Calculations with PBEsol, run in Quantum ESPRESSO 7.5, provide the distance to the site's neighbours and maximum atomic spin moment of the 9 point defects in crystals that contain oxygen in the table below.

| crystal | crystal structure | defect | mean distance to neighbours (Å) | max. spin moment of an atom (μB) |
|---|---|---|---|---|
| CrBO3 | R-3c | H-doped, cell of 40 atoms | 1.280 | 2.667 |
| SiCO4 | C222_1 | B-doped, cell of 24 atoms | 1.455 | 0.106 |
| LaAlO3 | Cmcm | Zn-doped, cell of 30 atoms | 1.906 | 0.177 |
| ZrHfTi2O8 | Pm | Sb-doped, cell of 24 atoms | 2.056 | 0.139 |
| Ga2O3 | R-3c | 25% Cd | 2.247 | 0.173 |
| GaInCu2O4 | P-3m1 | Hg-doped, cell of 32 atoms | 2.277 | 0.081 |
| CsCuO | Cmcm | 12.5% F | 2.308 | 0.136 |
| Na3BiO4 | Cmmm | 6.25% N, −0.8% biaxial strain in the (001) plane | 2.384 | 0.666 |
| RbLaTiO4 | I4mm | P-doped, cell of 35 atoms | 2.622 | 0.478 |

We find no clear pattern between the distance to the site's neighbours and the maximum atomic spin moment in these crystals. The distance to the site's neighbours ranges from 1.280 Å for H-doped CrBO3 to 2.622 Å for P-doped RbLaTiO4.